Sheets that contain tellurium compared by minimum direct gap and interlayer binding energy

The minimum direct gap and interlayer binding energy listed here for 10 sheets that contain tellurium are calculated values (r2SCAN+D3(BJ), VASP 6.6.1).

```
crystal,form,minimum direct gap (eV),binding energy of the two layers (J/m²)
Sb2TeSe2,"turned 180°, Se over Te",0.80,0.323
BiSbTe2S,"parallel, Te over Te",0.76,0.319
Bi2Te2Se,"parallel, Te over Te",0.81,0.316
BiSbTe2Se,"parallel, Te over Sb",0.79,0.294
ZnSnTe2,"turned 180°, Te over a hollow",0.79,0.268
HgPbTe2,"parallel, Te over a hollow",0.66,0.263
BiSbTeSe2,"parallel, Se over Se",1.17,0.183
Bi2Te2S,"turned 180°, Te over Te",1.26,0.183
Bi2TeSe2,"parallel, Se over Se",1.46,0.176
Ga2TeSe,"turned 180°, Se over Te",1.34,0.161
```

In this table, a higher interlayer binding energy usually comes with a smaller minimum direct gap. Not every pair fits. Although the interlayer binding energy of Sb2TeSe2 is higher than that of HgPbTe2 (0.323 J/m², 0.263 J/m²), its minimum direct gap, 0.80 eV, is larger than the 0.66 eV of HgPbTe2. Compared with ZnSnTe2, Bi2Te2Se too combines a higher interlayer binding energy (0.316 J/m² against 0.268 J/m²) with a larger minimum direct gap (0.81 eV against 0.79 eV).